# Table: density of states near the Fermi level and net spin moment per atom for films that contain nickel

This page gives calculated density of states near the Fermi level and net spin moment per atom for 9 films that contain nickel. The calculations were done in FLEUR MaX-R8.1 at the PBEsol level.

| crystal | crystal structure | film | DOS within 0.2 eV of the Fermi level (states/eV per atom) | net moment per atom (μB) |
|---|---|---|---|---|
| GaNi6Ge(111) | – | 8 Å, Ge at the surface | 1.1 | 0.162 |
| AlGaNi6(111) | – | 8 Å, Al at the surface | 1.0 | 0.197 |
| V2Ni3Si4(111) | – | 9 Å, V at the surface | 0.7 | 0.288 |
| Ni2Rh3(001) | – | 9 Å, Ni at the surface | 1.5 | 0.411 |
| NiPd3(001) | C2/c | 8.8 Å | 1.7 | 0.469 |
| Ni6AuPd(110) | – | 8 Å, Au at the surface | 1.6 | 0.542 |
| FeNi4(100) | – | 7 Å, Ni at the surface | 1.4 | 1.083 |
| FeNiPt2(110) | Pmmm | 4.3 Å | 1.2 | 1.172 |
| FeNi3(111) | Cu3Au type | 6.0 Å | 0.9 | 1.239 |

FeNi3(111) comes out with the largest net spin moment per atom, at 1.239 μB, while GaNi6Ge(111) has the smallest net spin moment per atom, at 0.162 μB. We see no clear connection between the density of states near the Fermi level and the net spin moment per atom here. The mean net spin moment per atom is 1.165 μB for the 3 crystals that contain iron and 0.345 μB for all other crystals in the table.